The table below lists the density of states near the Fermi level and maximum atomic spin moment of 14 films with (110) faces, all calculated with r2SCAN+rVV10 in VASP 6.6.1. Structural relaxation was carried out earlier with PBEsol and not repeated for these calculations.

```
crystal         crystal structure                   film  DOS within 0.2 eV of the Fermi level (states/eV per atom)  max. spin moment of an atom (μB)
MnCo2Sb(110)              Heusler                  4.2 Å                                                       0.78                             3.761
CoNiSi2(110)                 Pmm2                  4.3 Å                                                       0.48                             0.972
FeNi(110)                  P4/mmm                  3.5 Å                                                       0.90                             3.127
TiNi2W(110)                P4/mmm                  5.6 Å                                                       0.95                             0.749
MnAlFe2(110)              Heusler                  6.0 Å                                                       0.75                             3.165
AlCoCuW(110)                 P4mm                  5.9 Å                                                       0.61                             1.430
GdC2(110)                  I4/mmm                  7.8 Å                                                       0.27                             6.791
ZrCo2Sn(110)              Heusler                  4.4 Å                                                       0.78                             0.947
MnRh(110)               CsCl type                 12.7 Å                                                       0.83                             4.100
MnCdCoSi(110)                P4mm                  3.9 Å                                                       0.81                             3.778
MnFeNi(110)                  I4mm                  6.9 Å                                                       0.74                             3.928
MnNi2Sn(110)              Heusler                  8.4 Å                                                       0.57                             4.060
CoNiRu2(110)                 Pmmm                  6.3 Å                                                       1.02                             1.750
VNi2RuSi4(110)                  –  8 Å, V at the surface                                                       0.38                             1.697
```

The density of states near the Fermi level ranges from 0.27 states/eV per atom for GdC2(110) up to 1.02 states/eV per atom for CoNiRu2(110). Across the table, the maximum atomic spin moment does not follow the density of states near the Fermi level in any clear way. Averaged over the 3 crystals that contain silicon, the density of states near the Fermi level is 0.56 states/eV per atom. For the remaining crystals it is 0.75 states/eV per atom.